Results for crystals of space group Fm-3m that contain oxygen: formation energy, band gap and lattice parameter a

Calculations with r2SCAN+rVV10 in VASP 6.6.1 were made for 9 crystals of space group Fm-3m that contain oxygen, and the formation energy, band gap and lattice parameter a obtained from them are listed below.

| crystal | formation energy (eV/atom) | band gap (eV) | a (Å) |
|---|---|---|---|
| Mg2Sc6O | -0.7350 | 0.00 | 9.0806 |
| Ba2ZrTaO6 | -3.4929 | 0.00 | 8.2812 |
| Ba2HfTaO6 | -3.5224 | 0.00 | 8.2369 |
| Ba2ZnWO6 | -2.7872 | 3.26 | 8.1022 |
| Ba2TiTaO6 | -3.4416 | 0.00 | 8.0863 |
| ZrTiPb2O6 | -2.7196 | 2.75 | 8.0543 |
| HfTiPb2O6 | -2.7755 | 2.80 | 8.0141 |
| TiSnPb2O6 | -2.1873 | 3.09 | 7.9768 |
| ZnWPb2O6 | -1.8642 | 2.87 | 7.9518 |

Crystals with a larger lattice parameter a tended to have a smaller band gap. One exception was Ba2ZnWO6: its lattice parameter a was larger than that of HfTiPb2O6 (8.1022 Å against 8.0141 Å), yet its band gap, 3.26 eV, was larger than the 2.80 eV of HfTiPb2O6.